# Crystals that contain zinc and their calculated band gaps

For 19 crystals that contain zinc we calculated the band gaps with r2SCAN in VASP 6.6.1, and the table collects the results. The column with the mean atomic mass needs no calculation at all. You can read it off the formula.

| crystal | mean atomic mass (u) | band gap (eV) |
|---|---|---|
| ZnPbTe2 (R-3m) | 131.94 | 0.0 |
| GdZn (CsCl type) | 111.31 | 0.0 |
| Zn6Bi3As (R-3m) | 109.41 | 0.0 |
| ZnPbSeS (P3m1) | 95.90 | 0.8 |
| TiZn2Pt (Heusler) | 93.43 | 0.0 |
| MgZnAg6 (P4/mmm) | 92.11 | 0.0 |
| ZnCuIN (R3m) | 67.46 | 0.0 |
| Mg2Zn4Te3S3 (Cm) | 65.76 | 1.2 |
| Zn3HgS4 (P6_3mc) | 65.62 | 1.7 |
| MgZnW2N4 (Imm2) | 64.17 | 0.7 |
| ZnCd2Co6Si3 (Cmmm) | 60.67 | 0.0 |
| Zn4TeS3 (Cm) | 60.66 | 1.4 |
| ZnCdO2 (P4/mmm) | 52.45 | 0.0 |
| ZnAgF3 (Pnma) | 46.05 | 2.0 |
| Zn5CdO6 (P3m1) | 44.61 | 0.6 |
| Ca2ZnWO6 (Fm-3m) | 42.54 | 3.1 |
| MgZn2S3 (Cm) | 41.87 | 3.0 |
| Zn4SiSnO8 (I-4) | 38.31 | 2.3 |
| Mg3Ti2ZnSi2O12 (P1) | 24.11 | 3.8 |

The 5 crystals that contain oxygen have a mean band gap of 2.0 eV. For the rest, the mean is 0.8 eV. If you sort by mean atomic mass, the band gap tends to drop as you go along. It is a tendency, not a strict rule. Not every pair fits. For ZnPbSeS the mean atomic mass is 95.90 u and for ZnCd2Co6Si3 it is 60.67 u, so ZnPbSeS is ahead there. Its band gap, however, is larger: 0.8 eV for ZnPbSeS, 0.0 eV for ZnCd2Co6Si3. There is a further exception when you compare Mg2Zn4Te3S3 with ZnCdO2. The mean atomic mass of Mg2Zn4Te3S3 is higher (65.76 u versus 52.45 u). Its band gap is nevertheless larger, 1.2 eV against 0.0 eV for ZnCdO2.